**Debye temperature, mean nearest-neighbour distance and elastic constant C13: results for crystals of two elements**

For 13 crystals of two elements, we calculated Debye temperature, mean nearest-neighbour distance and elastic constant C13 with EAM in LAMMPS 22 Jul 2025. The results are in the table. The column with mean atomic mass needs no calculation. The formula fixes it.

| crystal | elastic Debye temperature (K) | mean atomic mass (u) | mean nearest-neighbour distance (Å) | C13 (GPa) |
|---|---|---|---|---|
| Ta8Co (I4/mmm) | 243.6 | 167.39 | 2.792 | 154 |
| AgPt (NiAs type) | 242.5 | 151.48 | 2.740 | 132 |
| Ta5Mo3 (P4/mmm) | 306.3 | 149.07 | 2.791 | 166 |
| WMo2 (I4/mmm) | 421.4 | 125.25 | 2.734 | 204 |
| Pd4W (I4/m) | 222.2 | 121.90 | 2.784 | 147 |
| Pd5Mo (P-62m) | 247.5 | 104.68 | 2.773 | 116 |
| TiMo8 (I4/mmm) | 456.6 | 90.61 | 2.719 | 159 |
| Cu2Ag3 (P4/nmm) | 234.5 | 90.14 | 2.709 | 109 |
| Cu5Pt (P-3m1) | 274.5 | 85.47 | 2.552 | 90 |
| CoAg (P-3m1) | 304.0 | 83.40 | 2.585 | 95 |
| TaCu5 (P6_322) | 300.9 | 83.11 | 2.559 | 77 |
| Fe5Cu3 (R-3m) | 295.8 | 58.73 | 2.559 | 74 |
| Al6Ag (R-3) | 342.8 | 38.54 | 2.849 | 69 |

WMo2 has the highest elastic constant C13, at 204 GPa. Al6Ag has the lowest elastic constant C13, at 69 GPa. The elastic constant C13 and the mean atomic mass mostly go together: a higher elastic constant C13 usually means a higher mean atomic mass. The trend fails for WMo2 and Ta8Co. WMo2 has the higher elastic constant C13 of the two, 204 GPa against 154 GPa. Still, its mean atomic mass is lower, at 125.25 u against 167.39 u. Crystals that contain molybdenum (4 of them) average 161 GPa in elastic constant C13, the rest 105 GPa.